Results for films with (10-10) faces: surface energy and mean nearest-neighbour distance

The table below lists the surface energy and mean nearest-neighbour distance of 11 films with (10-10) faces. All values were calculated with SevenNet-l3i5+D3(BJ) in SevenNet 0.13.0.

```
crystal         crystal structure    film  surface energy (J/m²)  mean nearest-neighbour distance (Å)
Si5PbC6(10-10)               P31m   4.8 Å                    2.9                                1.835
InN(10-10)               wurtzite   9.3 Å                    1.5                                2.113
AlP(10-10)               wurtzite  16.7 Å                    1.0                                2.339
CdS(10-10)               wurtzite  10.9 Å                    0.5                                2.493
ZnTe(10-10)                P6_3mc  12.4 Å                    0.7                                2.582
CsCdBr3(10-10)           P6_3/mmc  19.8 Å                    0.1                                2.992
Na2MgPb(10-10)           P6_3/mmc   8.9 Å                    0.6                                3.055
AlN(10-10)               wurtzite   5.4 Å                    2.5                                1.804
ZnO(10-10)               wurtzite   8.5 Å                    1.1                                1.924
Al5GaN6(10-10)               P31m   4.7 Å                    2.7                                1.838
InSb(10-10)              wurtzite  11.8 Å                    0.4                                2.826
```

In most cases, a higher surface energy goes together with a smaller mean nearest-neighbour distance. Comparing Na2MgPb(10-10) with InSb(10-10) shows an exception. The surface energy of Na2MgPb(10-10) is higher (0.6 J/m² against 0.4 J/m²), while its mean nearest-neighbour distance is larger (3.055 Å against 2.826 Å).